**Electron affinity, surface energy relative to the bulk and H2 and minimum direct gap across a set of films with (110) faces**

Below, 10 films with (110) faces are compared by their electron affinity, surface energy relative to the bulk and H2 and minimum direct gap, each calculated with PBE as implemented in GPAW 26.7.0.

```
crystal	crystal structure	film	electron affinity (eV)	surface energy against bulk and H2 (J/m²)	minimum direct gap (eV)
Sn(110)	diamond	7.0 Å, H-capped	4.00	0.45	0.71
GeSn(110)	zinc blende	6.6 Å, H-capped	3.81	0.42	0.99
SiGe2Sn(110)	I-42d	8.3 Å, H-capped	3.58	0.34	1.19
SiSn(110)	zinc blende	8.6 Å, H-capped	3.47	0.28	1.26
SiGe(110)	zinc blende	15.8 Å, H-capped	3.55	0.23	0.92
Si2Sn(110)	Imma	3.9 Å, H-capped	2.76	0.19	3.00
Si(110)	diamond	3.9 Å, H-capped	3.00	0.13	2.15
SiC(110)	zinc blende	9.3 Å, H-capped	3.07	-0.09	2.02
SnC(110)	zinc blende	5.4 Å, H-capped	2.37	-0.24	2.46
C(110)	diamond	5.1 Å, H-capped	1.15	-0.81	2.35
```

Looking down the table, the crystals with a higher surface energy relative to the bulk and H2 mostly show a larger electron affinity as well. Si2Sn(110) does not fit this tendency: its surface energy relative to the bulk and H2 is higher than that of SiC(110) (0.19 J/m² against -0.09 J/m²), yet its electron affinity is smaller (2.76 eV against 3.07 eV). Among these crystals, Sn(110) has the highest surface energy relative to the bulk and H2 at 0.45 J/m², while C(110) has the lowest at -0.81 J/m².